Below are calculated values for 9 films with (100) faces. The table gives the minimum direct gap and electron affinity, computed with PBE+D3(BJ) in GPAW 26.7.0. Before these calculations, the structures had been relaxed with PBE.

\begin{tabular}{lrrrr}
\hline
crystal & crystal structure & film & minimum direct gap (eV) & electron affinity (eV) \\
\hline
BiSbSe3(100) & Pnma & 5.8 Å & 1.24 & 4.25 \\
AlGa2Sb2As(100) & Imm2 & 8.6 Å & 0.52 & 4.17 \\
Ga3In2P5(100) & Imm2 & 8.0 Å & 1.45 & 3.91 \\
NaBiS2(100) & Fdd2 & 10.2 Å & 1.07 & 3.89 \\
Al3AsN2(100) & Imm2 & 9.9 Å & 1.38 & 3.74 \\
LiBeP(100) & P4/nmm & 5.4 Å & 0.92 & 3.70 \\
ZnSiN2(100) & Pna2\_1 & 7.9 Å & 2.01 & 3.55 \\
Li2AgSb(100) & Cmcm & 4.0 Å & 0.27 & 2.63 \\
Al2O3(100) & C2/m & 11.6 Å & 4.45 & 2.60 \\
\hline
\end{tabular}

The data give no clear trend between the minimum direct gap and the electron affinity. The electron affinity ranges from 2.60 eV for Al2O3(100) to 4.25 eV for BiSbSe3(100).